**Calculated band gaps for crystals that contain zirconium**

For 13 crystals that contain zirconium, band gaps were calculated with MS2 in VASP 6.6.1. The table sums up what came out. All structures used here come from an earlier relaxation with LDA. Unlike the other columns, mean atomic mass follows from the chemical formula alone.

```
crystal             band gap (eV)  mean atomic mass (u)
ZrTiSe4 (I-4m2)             0.000                 75.83
ZrHf3O8 (P-4m2)             4.706                 62.89
ZrHfO4 (P-4m2)              4.587                 55.62
Ba2ZrTiO6 (P4/mmm)          2.657                 50.97
Sr2ZrRuO6 (P4/mcc)          0.000                 46.35
Sr2ZrRuO6 (P4/mbm)          0.000                 46.35
Sr2ZrRuO6 (I4/m)            0.000                 46.35
BaSrZrTiO6 (Pmmm)           2.724                 46.00
ZrTiS4 (I-4m2)              0.000                 44.56
ZrNbO4 (P-4m2)              0.000                 41.35
ZrGeO4 (P-4m2)              1.450                 37.98
ZrTiO4 (I-4m2)              2.683                 33.85
ZrSiO4 (P-4m2)              2.569                 30.55
```

The mean atomic mass hardly differs between Sr2ZrRuO6 (I4/m) (46.35 u) and BaSrZrTiO6 (46.00 u), while the band gap clearly does (0.000 eV and 2.724 eV). We could not find any clear link between mean atomic mass and band gap in these results. Averaged over the 3 crystals that contain ruthenium, the band gap is 0.000 eV. The others average 2.138 eV.